# Calculated work function and surface energy of films with (100) faces

This table covers 9 films with (100) faces. For each of them it gives the work function and surface energy. The values come from r2SCAN calculations run in GPAW 26.7.0.

<table>
<tr><th>crystal</th><th>crystal structure</th><th>film</th><th>work function (eV)</th><th>surface energy (J/m²)</th></tr>
<tr><td>TiAl(100)</td><td>P4/nmm</td><td>8.4 Å</td><td>3.80</td><td>1.585</td></tr>
<tr><td>TiSi(100)</td><td>Cmmm</td><td>7.2 Å</td><td>3.88</td><td>1.610</td></tr>
<tr><td>In(100)</td><td>I4/mmm</td><td>15.4 Å</td><td>3.96</td><td>0.426</td></tr>
<tr><td>Nb3Al8(100)</td><td>C2/m</td><td>9.2 Å</td><td>4.00</td><td>2.005</td></tr>
<tr><td>TiSiGe(100)</td><td>Fdd2</td><td>6.1 Å</td><td>4.07</td><td>1.885</td></tr>
<tr><td>Al2Ru(100)</td><td>I4/mmm</td><td>9.4 Å</td><td>4.33</td><td>2.684</td></tr>
<tr><td>MgAlB4(100)</td><td>Immm</td><td>9.1 Å</td><td>4.68</td><td>2.658</td></tr>
<tr><td>AlCu3Pt4(100)</td><td>I4/mmm</td><td>7.9 Å</td><td>5.01</td><td>1.949</td></tr>
<tr><td>OsS2(100)</td><td>Pnnm</td><td>4.5 Å</td><td>5.13</td><td>2.289</td></tr>
</table>

OsS2(100) has the largest work function of the table, 5.13 eV. TiAl(100) has the smallest, 3.80 eV. Where the work function is larger, the surface energy is mostly higher too. AlCu3Pt4(100) and Al2Ru(100) go against this tendency. AlCu3Pt4(100) has the larger work function, 5.01 eV against 4.33 eV. Yet its surface energy is lower, 1.949 J/m² against 2.684 J/m². The 3 crystals that contain titanium have a mean work function of 3.92 eV. The others have a mean of 4.52 eV.